Formation energy and density of states near the Fermi level of crystals that contain germanium

The table lists formation energy and density of states near the Fermi level for 9 crystals that contain germanium, calculated with PBEsol in GPAW. The mean atomic mass in the table comes from the formula of each crystal rather than from the calculations.

\begin{tabular}{lrrr}
\hline
crystal & formation energy (eV/atom) & mean atomic mass (u) & DOS within 0.2 eV of the Fermi level (states/eV per atom) \\
\hline
SrPd2Ge2 (I4/mmm) & -0.7378 & 89 & 0.554 \\
CoPd5Ge3 (Amm2) & -0.4815 & 90 & 0.500 \\
V2GeC (C2/m) & -0.4756 & 47 & 0.872 \\
NiPdPt2Ge4 (Pm) & -0.4720 & 106 & 0.305 \\
MnPdGe (P-62m) & -0.2807 & 78 & 0.304 \\
CdCoNiGe (P4mm) & -0.1117 & 76 & 0.567 \\
Ge3Pb (P-6m2) & 0.1809 & 106 & 0.163 \\
HgGeH6 (Fm-3m) & 0.3300 & 35 & 0.125 \\
Ge3C (P6\_3mc) & 0.5639 & 57 & 0.174 \\
\hline
\end{tabular}

On the whole, density of states near the Fermi level and formation energy move in opposite directions here: where the density of states near the Fermi level is higher, the formation energy is mostly lower. A departure from this pattern is seen for V2GeC and SrPd2Ge2. Their densities of states near the Fermi level are 0.872 states/eV per atom and 0.554 states/eV per atom, so V2GeC has the higher density of states near the Fermi level, but the formation energies are -0.4756 eV/atom and -0.7378 eV/atom, so the formation energy of V2GeC is higher. The same kind of deviation appears for CdCoNiGe and CoPd5Ge3. With 0.567 states/eV per atom, CdCoNiGe has the higher density of states near the Fermi level of the two (against 0.500 states/eV per atom for CoPd5Ge3), and yet its formation energy of -0.1117 eV/atom is higher than the value of -0.4815 eV/atom for CoPd5Ge3. The formation energy ranges from -0.7378 eV/atom for SrPd2Ge2 to 0.5639 eV/atom for Ge3C.